Crystals of space group Pmmm that contain oxygen and their calculated minimum direct gap, lattice parameter c, mean nearest-neighbour distance and lattice parameter b

The minimum direct gap, lattice parameter c, mean nearest-neighbour distance and lattice parameter b given here for 6 crystals of space group Pmmm that contain oxygen were obtained by calculation, with optB88-vdW as the method and CP2K as the code.

```
crystal     minimum direct gap (eV)  c (Å)  mean nearest-neighbour distance (Å)  b (Å)
ZrHfSn2O8                       1.7   6.86                                2.091  6.835
BaZrHfPbO6                      3.6   5.93                                2.261  5.929
ZrHfGe2O8                       0.9   6.67                                1.988  6.630
BaCaZrHfO6                      3.4   5.89                                2.240  5.881
BaSrZrHfO6                      3.4   5.91                                2.251  5.907
ZrHfSi2O8                       2.0   6.58                                1.904  6.457
```

The largest minimum direct gap in this set belongs to BaZrHfPbO6 (3.6 eV), and the smallest minimum direct gap belongs to ZrHfGe2O8 (0.9 eV). The two properties tend to move together: where the minimum direct gap is larger, the mean nearest-neighbour distance is usually larger too. The comparison between ZrHfSi2O8 and ZrHfSn2O8 departs from this pattern, since ZrHfSi2O8 has the larger minimum direct gap, 2.0 eV against 1.7 eV, while its mean nearest-neighbour distance is smaller, 1.904 Å against 2.091 Å. With one element stepping down its group through ZrHfSi2O8 2.0 eV, ZrHfGe2O8 0.9 eV, ZrHfSn2O8 1.7 eV, the minimum direct gap follows no single direction. Averaged over the 3 crystals that contain barium, the minimum direct gap is 3.5 eV. For the rest of the table the mean is 1.5 eV.